The following table gives calculated band gap, electron affinity and ionisation energy for 13 films with (11-20) faces that contain tin. The calculations used PBE and were carried out in Quantum ESPRESSO 7.5.

```
crystal            crystal structure             film  band gap (eV)  electron affinity (eV)  ionisation energy (eV)
SnPb4Se5(11-20)                 R-3m            4.4 Å            1.4                   3.297                   4.684
Sn5Se3S2(11-20)                 R-3m            4.2 Å            1.3                   3.536                   4.853
Li2MgGe2Sn(11-20)                R3m            4.5 Å            0.4                   3.527                   3.906
Si2GeSn(11-20)                  P3m1  8.2 Å, H-capped            1.4                   3.368                   4.768
SnPbTeSe(11-20)                  R3m            6.7 Å            0.5                   3.995                   4.480
CdSnP2(11-20)                    R3m            4.2 Å            1.3                   4.179                   5.527
SnPb2Se2S(11-20)                P3m1            4.3 Å            1.4                   3.265                   4.678
Ge4SnTe4S(11-20)                 R3m            4.2 Å            0.8                   3.917                   4.725
MgSnN2(11-20)                  P-6m2            3.7 Å            0.3                   4.450                   4.780
Ge2Sn(11-20)                    P3m1  4.3 Å, H-capped            1.5                   3.472                   4.958
Sn2Pb3SeS4(11-20)                R3m            8.5 Å            1.1                   3.345                   4.476
Ge2SnTeSe2(11-20)               P3m1            4.2 Å            1.0                   3.874                   4.902
SiSn(11-20)                     R-3m  4.2 Å, H-capped            1.7                   3.326                   5.065
```

Sorting by band gap and by electron affinity gives broadly opposite orders, since crystals with a larger band gap tend to have a smaller electron affinity. When CdSnP2(11-20) and Li2MgGe2Sn(11-20) are compared, the tendency is reversed: CdSnP2(11-20) has the larger band gap, 1.3 eV against 0.4 eV, yet its electron affinity is larger, 4.179 eV against 3.527 eV.